For 13 crystals of space group C222, we calculated formation energy and density with PBE in VASP. The results are in the table.

```
crystal,formation energy (eV/atom),density (g/cm³)
ZrHf2TiO8,-3.40,6.3
TiSi2O6,-2.86,2.3
ZrHf2TiS8,-1.37,4.5
ZrHf2TiSe8,-1.11,6.0
Sc4GeSnTe8,-0.83,5.4
Zr3HfSi8,-0.55,5.7
Ti2PdSi3,-0.46,5.4
TaMo2Si6,-0.45,7.2
Al8NiAgIr2,-0.42,6.7
W2MoSi6,-0.34,8.6
Ga3Ge2BiS8,-0.26,4.7
Si8GeSnC10,-0.06,4.0
Ge2BiSb3Te8,-0.02,6.3
```

Of all crystals here, W2MoSi6 has the highest density (8.6 g/cm³) and TiSi2O6 the lowest density (2.3 g/cm³). Knowing the formation energy of a crystal here does not tell much about its density.

The densities here are likely slightly too low. PBE usually gives volumes slightly larger than measured. Not all of these crystals may be possible to make. Some are known only from calculations.